# Computed effective hole mass, band gap and effective electron mass of crystals of space group Cm that contain nitrogen

The effective hole mass, band gap and effective electron mass of 12 crystals of space group Cm that contain nitrogen were determined by PBEsol calculations in VASP and are presented below. Prior to these calculations, all structures had been relaxed using PBE.

| crystal | hole mass (mₑ) | band gap (eV) | electron mass (mₑ) |
|---|---|---|---|
| ZrTi5N4O6 | 0.9 | 1.6 | 1.2 |
| ScAl2GaB2N6 | 1.3 | 2.6 | 0.9 |
| Al3GaB2N6 | 0.8 | 3.9 | 0.4 |
| Sc3AlGa2N6 | 0.8 | 2.4 | 0.3 |
| HfSi3Ge2N8 | 0.6 | 1.4 | 0.3 |
| GaAl3N4 | 0.6 | 3.3 | 0.3 |
| YAlGa4N6 | 1.5 | 1.9 | 0.2 |
| Al2GaInN4 | 0.6 | 1.7 | 0.2 |
| Al2Ga3InN6 | 0.6 | 1.6 | 0.2 |
| AlGa4InN6 | 0.4 | 1.5 | 0.2 |
| ScAlIn4N6 | 0.4 | 0.7 | 0.1 |
| AlGaIn2N4 | 0.2 | 0.7 | 0.1 |

The mean band gap is 1.2 eV for the 5 crystals that contain indium and 2.4 eV for all others. The effective hole mass generally follows the band gap, being larger in crystals whose band gap is larger. This tendency is not without exceptions. Although GaAl3N4 has the larger band gap (3.3 eV against 1.6 eV for ZrTi5N4O6), its effective hole mass of 0.6 mₑ is smaller than that of ZrTi5N4O6, 0.9 mₑ.